For 9 crystals that contain palladium we computed the elastic constant C11, basal-plane product of resistivity and mean free path and Drude plasma energy with PBEsol in VASP, and the results are collected in the table.

```
crystal	structure	C11 (GPa)	basal-plane product of resistivity and mean free path (×10⁻¹⁶ Ω m²)	Drude plasma energy (eV)
CaPd2As2	I4/mmm	149.5	17.4	4.957
SrPd2As2	I4/mmm	155.7	17.5	4.849
InPd	CsCl type	156.5	8.9	7.776
In3Pd2	P-3m1	164.6	13.0	5.667
InPd3	I4/mmm	226.1	12.8	5.672
V3Pd2	I4/mmm	265.3	7.7	4.562
V2Pd	P4/nmm	270.0	7.1	4.553
NbPd3	I4/mmm	310.0	11.5	4.484
CoNiPd	P3m1	368.4	5.0	6.386
```

Crystals with a larger basal-plane product of resistivity and mean free path tend to have a lower elastic constant C11, though this is not a strict rule. The tendency does not hold for InPd3 and InPd. The basal-plane product of resistivity and mean free path of InPd3 is larger, 12.8 ×10⁻¹⁶ Ω m² compared with 8.9 ×10⁻¹⁶ Ω m², but its elastic constant C11, 226.1 GPa, is higher than that of InPd, 156.5 GPa. Likewise, NbPd3 has a larger basal-plane product of resistivity and mean free path than V3Pd2 (11.5 ×10⁻¹⁶ Ω m² and 7.7 ×10⁻¹⁶ Ω m²), whereas its elastic constant C11, 310.0 GPa, is higher than the 265.3 GPa of V3Pd2. Sorted from the highest elastic constant C11 to the lowest elastic constant C11, the list starts with CoNiPd at 368.4 GPa and ends with CaPd2As2 at 149.5 GPa. Averaged over the 3 crystals that contain indium, the elastic constant C11 is 182.4 GPa. For the remaining crystals the average is 253.2 GPa.